Table of substitution energy, distance to the site's neighbours and change in volume per atom for point defects in crystals that contain aluminium

Below are calculated substitution energy, distance to the site's neighbours and change in volume per atom for 15 point defects in crystals that contain aluminium. Method: SevenNet-0+D3(BJ), program: SevenNet 0.13.0.

\begin{tabular}{lrrrrr}
\hline
crystal & crystal structure & defect & substitution energy (eV) & mean distance to neighbours (Å) & change in volume (\%) \\
\hline
AlGa3P2N2 & P3m1 & Se-doped, cell of 32 atoms & -0.10 & 2.5004 & 6.240 \\
GaAlN2 & P3m1 & P-doped, cell of 36 atoms & 4.44 & 2.2418 & 4.101 \\
Al3GaO6 & R3 & Zn-doped, cell of 40 atoms & 5.66 & 2.0927 & 1.975 \\
Al2Ga3As5 & R3m & Sn-doped, cell of 30 atoms & 0.87 & 2.6322 & 1.394 \\
Al2B2AsPN2 & P-6m2 & Se-doped, cell of 32 atoms & 0.59 & 1.9362 & 1.321 \\
Al2SiO5 & Pnma & F-doped, cell of 32 atoms & 1.94 & 1.7675 & 1.025 \\
ScAlInN3 & P3m1 & C-doped, cell of 48 atoms & 3.55 & 2.2348 & 0.944 \\
Al2AsP & R3m & Sn-doped, +1.2\% biaxial strain in the (0001) plane, cell of 28 atoms & 1.56 & 2.6046 & 0.863 \\
ScAl3O6 & R3 & F-doped, cell of 40 atoms & 0.95 & 2.1405 & 0.719 \\
Al5GaAs6 & P3m1 & Zn-doped, cell of 36 atoms & 0.50 & 2.4671 & 0.169 \\
Al4As3P & P-43m & Zn-doped, cell of 32 atoms & 0.56 & 2.4425 & 0.107 \\
AlGaIn2P4 & P3m1 & Zn-doped, cell of 32 atoms & 0.84 & 2.4002 & 0.011 \\
Al2CdS4 & I-4 & Si-doped, cell of 35 atoms & 1.23 & 2.1548 & -0.647 \\
Y2AlGaO6 & R3 & In-doped, cell of 40 atoms & 4.65 & 2.2373 & -0.718 \\
AlGaIn2N4 & I-4 & Ti-doped, cell of 32 atoms & -3.20 & 1.9664 & -1.609 \\
\hline
\end{tabular}

The highest substitution energy belongs to Zn-doped Al3GaO6 (5.66 eV), the lowest to Ti-doped AlGaIn2N4 (-3.20 eV). There is no clear trend linking substitution energy to change in volume per atom among these crystals. For the 4 crystals that contain oxygen, the substitution energy averages 3.30 eV. The others average 0.99 eV.

The defects are neutral, and their energies refer to atoms exchanged with the pure elements.